Here we collect calculated values of the Young's modulus and lattice parameter c for 8 crystals of space group Pca2_1. Every value comes from PET-OMat-S calculations run in UPET 0.3.1.

\begin{tabular}{lrr}
\hline
crystal & Young's modulus (GPa) & c (Å) \\
\hline
MgZnSe2 & 53.2 & 6.748 \\
NiBiP & 75.4 & 6.202 \\
Al2SbAs & 81.8 & 6.914 \\
HfSe2 & 90.5 & 6.500 \\
MnPBr & 106.7 & 5.778 \\
HfS2 & 113.8 & 6.160 \\
ZrO2 & 248.3 & 5.135 \\
HfO2 & 278.6 & 5.085 \\
\hline
\end{tabular}

There is a tendency, rather than a strict rule, for a larger lattice parameter c to accompany a lower Young's modulus. The trend does not hold for Al2SbAs and MgZnSe2. Although the lattice parameter c of Al2SbAs is larger (6.914 Å against 6.748 Å), its Young's modulus of 81.8 GPa is higher than the 53.2 GPa of MgZnSe2. The Young's modulus ranges from 53.2 GPa for MgZnSe2 up to 278.6 GPa for HfO2. The series HfO2 278.6 GPa, HfS2 113.8 GPa, HfSe2 90.5 GPa replaces one element by the next one down its group, and the Young's modulus drops each time.